### Computed bulk modulus, minimum optical phonon frequency, shear modulus and volume per atom across a set of crystals that contain arsenic

For each of 14 crystals that contain arsenic, the following table gives the bulk modulus, minimum optical phonon frequency, shear modulus and volume per atom as calculated with SevenNet-0 in SevenNet 0.13.0.

```
crystal      structure  bulk modulus (GPa)  min. optical phonon at Γ (cm⁻¹)  shear modulus (GPa)  volume per atom (Å³)
Ga2In5As6P         R3m                47.8                            23.49                 21.0                  27.4
GaIn2As2P        I-4m2                52.4                            63.15                 23.4                  26.4
Ga5SbAs4           R3m                51.6                            30.95                 21.5                  24.9
In3SbAsN          P3m1                50.9                            23.99                 10.0                  26.4
Al3SbAsP          Imm2                66.8                            76.49                 26.8                  24.3
In6AsP5           C222                55.7                            62.26                 27.6                  26.8
Al3SbAs2          P3m1                58.6                            54.94                 24.2                  25.5
ScMn2AlAs         I4mm                83.5                            77.18                 21.4                  15.8
Ga7As2P5           R3m                69.1                            32.98                 28.9                  21.6
VMnAs2           P-3m1                84.3                           108.92                 27.1                  16.1
GaIn4As4P         Imm2                46.8                            38.96                 20.3                  27.6
Ga5Sb4As          Imm2                43.1                            43.68                 17.4                  28.7
AlGa2In2As5        R3m                51.0                            30.66                 21.3                  26.1
ZnGeAsP            R3m                57.8                            61.30                 12.7                  22.1
```

The lowest bulk modulus is found for Ga5Sb4As (43.1 GPa), the highest bulk modulus for VMnAs2 (84.3 GPa). There is a general tendency for the bulk modulus to be lower where the volume per atom is larger. One deviation concerns In6AsP5 and AlGa2In2As5, where the volume per atom is larger for In6AsP5 (26.8 Å³, compared with 26.1 Å³ for AlGa2In2As5) but the bulk modulus of In6AsP5 (55.7 GPa) is higher than that of AlGa2In2As5 (51.0 GPa). Averaged over the 7 entries that contain gallium, the bulk modulus is 51.7 GPa, whereas the remaining crystals average 65.4 GPa.